### Volume per atom and band gap in crystals that contain gallium

Below are volume per atom and band gap for 14 crystals that contain gallium. The values come from PBE calculations run in the unnamed code. Mean atomic masses come from the formulas, not from the calculations.

```
crystal	mean atomic mass (u)	volume per atom (Å³)	band gap (eV)
ScGaO3 (R3c)	33	10.961	3.6
LaYGa2O6 (R32)	46	11.773	3.5
ScGaInN3 (C2/m)	45	11.451	1.7
GaAlP2 (Ima2)	40	20.886	1.6
Sc3Ga2N5 (C2/m)	34	10.887	1.2
Ga3InP4 (Cm)	56	22.209	0.9
GaBP2 (R3m)	36	16.102	0.5
Ga2InB3P3N3 (P31m)	35	12.682	0.3
Zr4Al3Ga (Pmmm)	64	19.217	0.0
Al2Ga6PN7 (Cm)	38	12.450	0.0
V3Mn3Ga2N2 (P-4m2)	49	11.616	0.0
GaInSbAs (P3m1)	95	29.868	0.0
Al3Ga3Bi2As4 (Cm)	84	26.523	0.0
GaBSb2 (P-4m2)	81	23.710	0.0
```

GaInSbAs has the largest volume per atom in the table, 29.868 Å³. Sc3Ga2N5 has the smallest, 10.887 Å³. Crystals with a larger volume per atom mostly have a higher mean atomic mass as well. Against the trend, GaBP2 has a larger volume per atom than V3Mn3Ga2N2, 16.102 Å³ against 11.616 Å³, and a mean atomic mass that is lower, 36 u against 49 u. Averaged over the 5 crystals that contain nitrogen, the volume per atom comes to 11.817 Å³. Over the others it comes to 20.139 Å³.

Volumes from PBE tend to be slightly too large, which makes densities slightly too low.